Calculated change in volume per atom and substitution energy of aluminium-doped crystals

For 15 aluminium-doped crystals, the change in volume per atom and substitution energy were calculated with SevenNet-0 using SevenNet 0.13.0. The results are given in the table below.

| crystal | crystal structure | defect | change in volume (%) | substitution energy (eV) |
|---|---|---|---|---|
| CoNiSi2Ge2 | R3m | Al-doped, cell of 24 atoms | 4.17 | 1.7 |
| Mg2SiO4 | spinel | Al-doped, cell of 28 atoms | 1.92 | 1.5 |
| Hf3Si2 | P4/mbm | Al-doped, cell of 30 atoms | 0.85 | 1.2 |
| Si3Ge4Sn | R3m | Al-doped, cell of 32 atoms | 0.67 | -0.1 |
| HfCoNiSi2 | C2/m | Al-doped, cell of 30 atoms | 0.65 | 0.9 |
| TiSi2 | Cmcm | Al-doped, cell of 30 atoms | 0.45 | 0.3 |
| SiGe4C | P3m1 | Al-doped, cell of 24 atoms | 0.45 | 0.3 |
| SiGe | R3m | Al-doped, +0.5% biaxial strain in the (0001) plane, cell of 32 atoms | 0.44 | 0.3 |
| Si3Ge3N8 | P-6 | Al-doped, cell of 28 atoms | 0.31 | -1.5 |
| CuS | P4_2/mmc | Al-doped, cell of 32 atoms | 0.23 | -1.3 |
| FeCu2GeS4 | I-42m | Al-doped, cell of 32 atoms | -0.35 | -1.8 |
| MgCdSeS | P3m1 | Al-doped, cell of 36 atoms | -0.80 | 0.4 |
| Mg2Pt | I4/mcm | Al-doped, cell of 24 atoms | -0.92 | -0.4 |
| Si5Sn3 | R3m | Al-doped, cell of 32 atoms | -1.09 | -0.2 |
| Si2Ge3Sn | P3m1 | Al-doped, cell of 24 atoms | -2.00 | -0.4 |

Crystals with a higher substitution energy generally had a larger change in volume per atom, although the trend was not strict. The trend was broken by Al-doped MgCdSeS and Al-doped Si3Ge4Sn: although the substitution energy was higher for Al-doped MgCdSeS (0.4 eV) than for Al-doped Si3Ge4Sn (-0.1 eV), the change in volume per atom of Al-doped MgCdSeS was smaller, at -0.80 % against 0.67 %.